# Data set of defect formation energy and density of states near the Fermi level for point defects in crystals that contain thorium

For 6 point defects in crystals that contain thorium, the table reports the defect formation energy and density of states near the Fermi level. These are calculated values: VASP 6.6.1 was used with r2SCAN throughout.

| crystal | crystal structure | defect | defect formation energy (eV) | DOS within 0.4 eV of the Fermi level (states/eV per atom) |
|---|---|---|---|---|
| ThCoSi3 | I4mm | Co vacancy, cell of 24 atoms | 2.95 | 0.4 |
| ThGaIr | P-62m | Th vacancy, cell of 26 atoms | 4.42 | 0.6 |
| ThCu2 | P6/mmm | Th vacancy, cell of 35 atoms | 2.97 | 0.7 |
| ThNi2 | cubic Laves | B interstitial, cell of 25 atoms | 0.28 | 0.9 |
| Th2Ga | I4/mcm | Ga vacancy, cell of 23 atoms | 0.68 | 1.0 |
| Th3Y | Cu3Au type | Th-on-Y antisite, cell of 32 atoms | -0.01 | 1.5 |

The density of states near the Fermi level and the defect formation energy tend to run in opposite directions here: a higher density of states near the Fermi level usually comes with a lower defect formation energy. The Th vacancy in ThGaIr and the Co vacancy in ThCoSi3 go against this tendency. The density of states near the Fermi level of the Th vacancy in ThGaIr (0.6 states/eV per atom) is higher than that of the Co vacancy in ThCoSi3 (0.4 states/eV per atom), yet its defect formation energy (4.42 eV) is higher than the defect formation energy of the Co vacancy in ThCoSi3 (2.95 eV). The density of states near the Fermi level ranges from 0.4 states/eV per atom for the Co vacancy in ThCoSi3 to 1.5 states/eV per atom for the Th-on-Y antisite in Th3Y. All defects are treated as neutral. Their energies refer to atoms exchanged with the pure elements.